Let me start with what is in the table: 8 point defects in crystals that contain titanium and their outward shift of the neighbours and maximum shift of a host atom, each value from a the chgnet package calculation with CHGNet 0.3.0.

```
crystal     crystal structure                                      defect  mean outward shift of neighbours (Å)  max. shift of a host atom (Å)
Ti2MnNiO6                  R3         Ti-on-Mn antisite, cell of 40 atoms                                -0.152                           0.19
Ba2SrTi3O9               Pmm2                Ba vacancy, cell of 29 atoms                                 0.027                           0.15
Zr2HfTiSi4                 Pm         Zr-on-Ti antisite, cell of 32 atoms                                 0.055                           0.07
ZrHfTi2N2                Cmmm                Hf vacancy, cell of 23 atoms                                 0.091                           0.09
TiMnO3                    R3c         Mn-on-Ti antisite, cell of 40 atoms                                 0.146                           0.15
TiVO4                      Pc                 V vacancy, cell of 35 atoms                                 0.167                           0.25
HfTiO4                  I-4m2                Ti vacancy, cell of 29 atoms                                 0.191                           0.39
TiAsCl                      –  Ti-on-Cl antisite, sheet, cell of 36 atoms                                 0.745                           0.78
```

Nothing in the table has a maximum shift of a host atom above that of the Ti-on-Cl antisite in TiAsCl, 0.78 Å, or below that of the Zr-on-Ti antisite in Zr2HfTiSi4, 0.07 Å. As a rough rule in this table, a larger maximum shift of a host atom goes along with a larger outward shift of the neighbours, with some exceptions. Take the Ti-on-Mn antisite in Ti2MnNiO6 and the Hf vacancy in ZrHfTi2N2, though. The maximum shift of a host atom of the Ti-on-Mn antisite in Ti2MnNiO6 is larger, 0.19 Å to 0.09 Å, but its outward shift of the neighbours, at -0.152 Å, is smaller than the 0.091 Å of the Hf vacancy in ZrHfTi2N2.